# Density and mean nearest-neighbour distance across crystals that contain selenium

This brief covers 8 crystals that contain selenium. Their density and mean nearest-neighbour distance, as listed in the table, were calculated with AM05 in SIESTA 5.4.2. Unlike the other columns, the mean atomic mass is determined by the formula alone.

\begin{tabular}{lrrrr}
\hline
crystal & structure & density (g/cm³) & mean nearest-neighbour distance (Å) & mean atomic mass (u) \\
\hline
Pt2SeS & P4/mmm & 12.36 & 2.561 & 125 \\
GePb2Se2S & Immm & 7.15 & 2.881 & 113 \\
LaSe & rock salt & 6.50 & 3.031 & 109 \\
Zn4SeO3 & P-43m & 5.77 & 2.056 & 49 \\
Ga2Se3 & Imm2 & 4.89 & 2.406 & 75 \\
MgSe & rock salt & 4.14 & 2.747 & 52 \\
Mg6Se5S & P3m1 & 3.01 & 2.560 & 48 \\
Na4SeS & P4/mmm & 2.24 & 2.884 & 34 \\
\hline
\end{tabular}

The mean nearest-neighbour distance and the mean atomic mass of these crystals do not appear to be related in any systematic way. A close agreement in mean nearest-neighbour distance between Pt2SeS (2.561 Å) and Mg6Se5S (2.560 Å) is not reflected in their mean atomic mass, which is 125 u for Pt2SeS and 48 u for Mg6Se5S. Among the crystals listed, LaSe has the largest mean nearest-neighbour distance (3.031 Å) and Zn4SeO3 the smallest (2.056 Å).